Young's modulus and mean nearest-neighbour distance of crystals of three elements

Each row is one of 8 crystals of three elements. The Young's modulus and mean nearest-neighbour distance come from calculations with RPBE. The program was the unnamed code.

```json
[
  {"crystal": "ZrTiH2", "structure": "Pmmm", "Young's modulus (GPa)": 82.2, "mean nearest-neighbour distance (Å)": 1.942},
  {"crystal": "Mg3GaN", "structure": "Pm-3m", "Young's modulus (GPa)": 118.0, "mean nearest-neighbour distance (Å)": 2.352},
  {"crystal": "Mg3GaC", "structure": "Pm-3m", "Young's modulus (GPa)": 95.5, "mean nearest-neighbour distance (Å)": 2.413},
  {"crystal": "Al2NiRu", "structure": "P4/mmm", "Young's modulus (GPa)": 244.2, "mean nearest-neighbour distance (Å)": 2.577},
  {"crystal": "CdHg2S3", "structure": "P3m1", "Young's modulus (GPa)": 43.0, "mean nearest-neighbour distance (Å)": 2.618},
  {"crystal": "Mg3GaP", "structure": "Pm-3m", "Young's modulus (GPa)": 47.6, "mean nearest-neighbour distance (Å)": 2.672},
  {"crystal": "CdHg2Se3", "structure": "P3m1", "Young's modulus (GPa)": 36.9, "mean nearest-neighbour distance (Å)": 2.738},
  {"crystal": "CdHg2Te3", "structure": "P3m1", "Young's modulus (GPa)": 32.3, "mean nearest-neighbour distance (Å)": 2.918}
]
```

The largest mean nearest-neighbour distance belongs to CdHg2Te3, with 2.918 Å. The smallest mean nearest-neighbour distance belongs to ZrTiH2, with 1.942 Å. Compare the mean nearest-neighbour distance with the Young's modulus. In most cases the crystal whose mean nearest-neighbour distance is larger has the lower Young's modulus. Compare Al2NiRu and ZrTiH2. Al2NiRu has the larger mean nearest-neighbour distance, 2.577 Å against 1.942 Å. But its Young's modulus, 244.2 GPa, is higher than the 82.2 GPa of ZrTiH2. Down one group of the periodic table the mean nearest-neighbour distance climbs step by step: CdHg2S3 2.618 Å, CdHg2Se3 2.738 Å, CdHg2Te3 2.918 Å.